For 11 crystals of three elements, the table gives maximum zone-centre phonon frequency without LO shift, elastic constant C13 and elastic constant C44. The values come from PET-MAD-S 1.6 calculations that I run in UPET.

| crystal | max. phonon at Γ, no LO shift (cm⁻¹) | C13 (GPa) | C44 (GPa) |
|---|---|---|---|
| Rb2ClF (P4/mmm) | 182.95 | 6 | 8.29 |
| La2Br3F3 (P-6) | 338.68 | 42 | 11.69 |
| Zn8Se3S5 (P3m1) | 335.72 | 40 | 27.50 |
| CaGa2Sb2 (R-3m) | 254.83 | 32 | 27.99 |
| TiAl2Cu (P3m1) | 347.76 | 57 | 46.49 |
| NbPtMo2 (P4/mmm) | 235.88 | 157 | 65.50 |
| MgSiN2 (P3m1) | 1070.02 | 55 | 73.37 |
| WSiC2 (P6_3mc) | 794.24 | 142 | 81.19 |
| TaWC (P3m1) | 643.35 | 204 | 111.46 |
| ZrSi5N8 (I-4) | 991.11 | 190 | 126.99 |
| HfTi2C3 (I4/mmm) | 660.92 | 93 | 158.90 |

- Crystals with a higher elastic constant C13 mostly have a higher elastic constant C44 as well, though not without exception.
- Against this tendency, La2Br3F3 has a higher elastic constant C13 than CaGa2Sb2 (42 GPa against 32 GPa) and yet a lower elastic constant C44 (11.69 GPa against 27.99 GPa).
- Of the crystals in the table, 3 contain carbon. Their mean elastic constant C44 is 117.18 GPa, against 48.48 GPa for the others.